The following table contains calculated values: the minimum direct gaps of 6 crystals that contain aluminium, obtained with HSE06@PBE in GPAW. The calculations use structures that had previously been relaxed with PBEsol. Unlike the other columns, the mean atomic mass is not calculated but taken from the formula.

| crystal | mean atomic mass (u) | minimum direct gap (eV) |
|---|---|---|
| LiAlF4 (P-43m) | 18.3 | 9.6 |
| CdAl2O4 (R3m) | 32.9 | 4.3 |
| Al2GaP3 (I-4m2) | 36.1 | 2.6 |
| Ga3AlN4 (P-43m) | 36.5 | 3.6 |
| Al3Ga2InP6 (Cm) | 43.4 | 2.4 |
| Al4GaAs5 (Cm) | 55.2 | 2.4 |

A tendency can be seen in the table: a larger minimum direct gap mostly comes with a lower mean atomic mass. Not every pair follows this pattern. For Ga3AlN4 the minimum direct gap is 3.6 eV and for Al2GaP3 it is 2.6 eV, so Ga3AlN4 has the larger minimum direct gap, yet the mean atomic mass of Ga3AlN4, 36.5 u, is higher than the 36.1 u of Al2GaP3.